### Surface energy and minimum direct gap of films that contain scandium

This table lists surface energy and minimum direct gap for 6 films that contain scandium, all calculated with PBEsol in FLEUR.

\begin{tabular}{lrrrr}
\hline
crystal & crystal structure & film & surface energy (J/m²) & minimum direct gap (eV) \\
\hline
Sc3Al2N5(010) & Immm & 8.8 Å & 1.194 & 0.738 \\
ScInN2(001) & I4\_1/amd & 9.1 Å & 1.093 & 0.839 \\
Sc3In2N5(010) & Immm & 9.1 Å & 1.106 & 1.237 \\
Sc2InN3(010) & Immm & 9.1 Å & 1.114 & 1.323 \\
YScInN3(010) & Imm2 & 9.4 Å & 1.016 & 1.366 \\
ScInO3(100) & C2/m & 11.5 Å & 0.997 & 2.182 \\
\hline
\end{tabular}

Crystals with a larger minimum direct gap mostly have a lower surface energy. Sc2InN3(010) and ScInN2(001) don't follow the trend. The minimum direct gap of Sc2InN3(010) is 1.323 eV, that of ScInN2(001) 0.839 eV, yet Sc2InN3(010) has the higher surface energy: 1.114 J/m² against 1.093 J/m².